## Results for single layers: density of states near the Fermi level and maximum atomic spin moment

This memo covers 6 single layers. For each one the table gives density of states near the Fermi level and maximum atomic spin moment, as calculated with r2SCAN in VASP 6.6.1.

```
crystal	DOS within 0.2 eV of the Fermi level (states/eV per atom)	max. spin moment of an atom (μB)
MnBrO	0.34	3.88
HfVTe2Se2	0.35	1.71
CuCl2	1.01	0.55
VWSe4	0.33	0.95
Zn3FeBr8	0.44	3.58
FeCl2	0.75	3.61
```

We could not find any clear link between density of states near the Fermi level and maximum atomic spin moment in these results. The highest density of states near the Fermi level in the table belongs to CuCl2, at 1.01 states/eV per atom, and the lowest to VWSe4, at 0.33 states/eV per atom.